Calculated effective electron mass and minimum direct gap of crystals that contain indium

We calculated the effective electron mass and minimum direct gap of 8 crystals that contain indium with r2SCAN+D4, using VASP 6.6.1, and collect the results here. The structures used here come from an earlier relaxation with PBEsol. The mean atomic mass is not a result of the calculations. It follows directly from the formula.

| crystal | electron mass (mₑ) | mean atomic mass (u) | minimum direct gap (eV) |
|---|---|---|---|
| AlInO3 (R-3c) | 0.308 | 38 | 2.780 |
| Al2GaInSb4 (Pmm2) | 0.139 | 91 | 0.958 |
| CsInO2 (P6_3/mmc) | 0.314 | 70 | 2.737 |
| Al2In3P5 (I-4m2) | 0.258 | 55 | 1.673 |
| AlGaIn2O6 (R3) | 0.257 | 42 | 3.035 |
| InAlN2 (R3m) | 0.164 | 42 | 1.266 |
| AlIn2N3 (Imm2) | 0.128 | 50 | 0.960 |
| AlGa2InO6 (R3) | 0.275 | 38 | 3.531 |

Crystals with a larger effective electron mass mostly have a larger minimum direct gap as well, though the trend is not strict. One exception is CsInO2, with an effective electron mass of 0.314 mₑ and a minimum direct gap of 2.737 eV, compared with AlGaIn2O6, with an effective electron mass of 0.257 mₑ and a minimum direct gap of 3.035 eV. Its effective electron mass is larger, but its minimum direct gap is smaller.